None of the numbers in this table were measured. They are the maximum atomic spin moments of 11 crystals that contain indium, computed with LDA in SIESTA. The atomic positions and cell shapes come from an earlier relaxation with PBEsol, a different method from the one used for the values themselves. Only the mean atomic mass does not come from the calculations, since it is determined by the formula.

```
crystal                    mean atomic mass (u)  max. spin moment of an atom (μB)
VInO3 (R3c)                                  43                               1.7
InCoO3 (cubic perovskite)                    44                               1.2
NbVIn2O6 (R-3)                               47                               1.2
VMn3In2B4 (Cm)                               49                               0.5
Ti3Mn3InP (Amm2)                             57                               0.3
Mn9Ga2In (P-62m)                             62                               0.7
InFe3Cu4 (Pmmm)                              67                               2.5
MnInNiCu (P4/nmm)                            73                               3.4
MnInCu2 (Heusler)                            74                               3.5
In3Co4Au (P-6m2)                             97                               1.8
MnInNiAu (F-43m)                            106                               3.6
```

The maximum atomic spin moment ranges from 0.3 μB for Ti3Mn3InP up to 3.6 μB for MnInNiAu. The mean atomic mass and the maximum atomic spin moment are broadly linked, in that crystals with a higher mean atomic mass mostly show a larger maximum atomic spin moment. One exception is Ti3Mn3InP. Its mean atomic mass of 57 u is higher than the 43 u of VInO3, but its maximum atomic spin moment, at 0.3 μB, is smaller than that of VInO3, at 1.7 μB. Of the crystals in the table, 3 contain copper. Their mean maximum atomic spin moment is 3.1 μB, against 1.4 μB for the others.